Results for crystals that contain lead: minimum direct gaps

This table holds calculated minimum direct gaps for 9 crystals that contain lead. The method was r2SCAN+rVV10, run in the unnamed plane-wave code. Relaxation of the structures was done first, with PBE. The column of mean atomic mass is not output of the calculations. It is taken from the formula.

| crystal | mean atomic mass (u) | minimum direct gap (eV) |
|---|---|---|
| TiSnPb2O6 (Pmm2) | 67.70 | 2.37 |
| TiSnPb2O6 (P4/mmm) | 67.70 | 2.17 |
| ZrSnPb2O6 (I4mm) | 72.03 | 3.06 |
| SrAg4PbO4 (C2) | 79.03 | 2.25 |
| PbSbClO2 (Cmcm) | 79.28 | 2.34 |
| Sn4PbTe4Se (I4mm) | 127.14 | 0.29 |
| Pb5Se3S2 (C2/m) | 133.70 | 0.69 |
| SnPb4Te2Se3 (R3m) | 143.96 | 0.64 |
| SnPbTe2 (C2/m) | 145.28 | 0.53 |

In most pairs of crystals, the one with the higher mean atomic mass has the smaller minimum direct gap. Check PbSbClO2 and TiSnPb2O6 (P4/mmm) for yourself. PbSbClO2 has the higher mean atomic mass (79.28 u, against 67.70 u for TiSnPb2O6 (P4/mmm)), yet its minimum direct gap (2.34 eV) is larger than that of TiSnPb2O6 (P4/mmm) (2.17 eV). Averaged over the 5 crystals that contain oxygen, the minimum direct gap is 2.44 eV. Averaged over the others, it is 0.54 eV. ZrSnPb2O6 has the largest minimum direct gap in the table, at 3.06 eV. Sn4PbTe4Se has the smallest, at 0.29 eV.